For 9 crystals that contain palladium, the formation energy, transverse speed of sound and Young's modulus were calculated with PET-OMAD-S using UPET 0.3.1, and the results are given below. The mean atomic mass was not a result of the calculations. It followed directly from the formula.

```
crystal      structure  formation energy (eV/atom)  transverse speed of sound (km/s)  mean atomic mass (u)  Young's modulus (GPa)
PdRuGe2         Pmc2_1                      −0.422                              2.80                  88.2                  198.3
Ti2NbVPdSi3       Pmmm                      −0.549                              3.13                  53.8                  165.5
ZrHfPd2Si4          Pm                      −0.584                              2.29                  74.4                  111.9
InPd2As         Pmn2_1                      −0.463                              1.93                 100.6                   97.8
Ag2PdSn           Pmmn                      −0.216                              1.72                 110.2                   87.1
Li2AlPd          F-43m                      −0.509                              2.62                  36.8                   79.9
PdPtSe4         Pca2_1                      −0.269                              1.46                 102.9                   53.4
PdSeS           Pca2_1                      −0.301                              1.85                  72.5                   53.0
PdSi2         fluorite                      −0.289                              0.99                  54.2                   16.3
```

Crystals with a higher transverse speed of sound mostly had a higher Young's modulus as well. Against this tendency, the Young's modulus of Li2AlPd (79.9 GPa) was lower than that of InPd2As (97.8 GPa), even though its transverse speed of sound was higher (2.62 km/s against 1.93 km/s).